Exercise: electron affinity, band gap, mean nearest-neighbour distance and surface energy for films that contain oxygen

This exercise uses 7 films that contain oxygen. Their electron affinity, band gap, mean nearest-neighbour distance and surface energy come from calculations with PBE in SIESTA 5.4.2.

```
crystal,crystal structure,film,electron affinity (eV),band gap (eV),mean nearest-neighbour distance (Å),surface energy (J/m²)
HfO2(001),I4_1/amd,13.2 Å,2.2,3.43,2.07,1.3
Sr2HfO4(010),Pbam,15.5 Å,0.8,3.17,2.20,1.2
ZrO2(110),I4_1/amd,4.2 Å,2.4,2.64,1.98,1.7
ZnO(11-20),wurtzite,8.2 Å,4.3,1.58,1.95,1.1
AlGaO3(100),C2/m,17.7 Å,4.2,2.92,1.83,0.6
Nb2O5(110),C2/m,11.0 Å,4.3,2.17,1.86,0.6
ScAlO3(100),C2/m,12.5 Å,2.3,4.14,1.85,0.6
```

Of all the crystals, ScAlO3(100) has the largest band gap. It is 4.14 eV. At the other end stands ZnO(11-20), with 1.58 eV. There is a trend. A larger electron affinity tends to go with a smaller band gap. The trend fails for ScAlO3(100) and Sr2HfO4(010). Their electron affinity values are 2.3 eV and 0.8 eV. Their band gap values are 4.14 eV and 3.17 eV. The band gap of ScAlO3(100) is larger, although its electron affinity is larger.